We calculate the formation energy and volume per atom of 12 crystals that contain copper with vdW-DF-C09, using SIESTA 5.4.2, and collect the results in the table below. Unlike the other columns, the mean atomic mass results from the formula alone.

```
crystal      structure  formation energy (eV/atom)  volume per atom (Å³)  mean atomic mass (u)
Co5CuTe8         F-43m                       0.009                21.249                  98.5
In2Cu           I4/mcm                       0.009                19.517                  97.7
NiCu2PdSn4       P-3m1                      -0.155                18.620                  95.9
Cu2HgSnSe4       I-42m                      -0.190                24.563                  95.3
CuAg2           I4/mcm                       0.127                15.421                  93.1
CoCuPdSn          P3m1                       0.240                15.949                  86.9
Al6CuPt3Rh2       Cmmm                      -0.843                13.921                  84.7
CoCuSeO            R3m                      -0.349                13.913                  54.4
MnAlCu2        Heusler                      -0.107                12.441                  52.3
Al3Cu2Rh        P4/mmm                      -0.477                13.226                  51.8
Cu2PdH2         I4/mmm                       0.022                 8.636                  47.1
ScAlCu2O4         P2/m                      -2.346                11.327                  32.9
```

The volume per atom spans from 8.636 Å³ for Cu2PdH2 to 24.563 Å³ for Cu2HgSnSe4. Sorting by mean atomic mass, we find that the volume per atom mostly rises along with it. A comparison of In2Cu and Cu2HgSnSe4 runs against this tendency. In2Cu has the higher mean atomic mass of the two (97.7 u against 95.3 u), while its volume per atom (19.517 Å³) is smaller than that of Cu2HgSnSe4 (24.563 Å³). For the 3 crystals that contain tin, the mean volume per atom is 19.711 Å³, compared with 14.406 Å³ for the rest.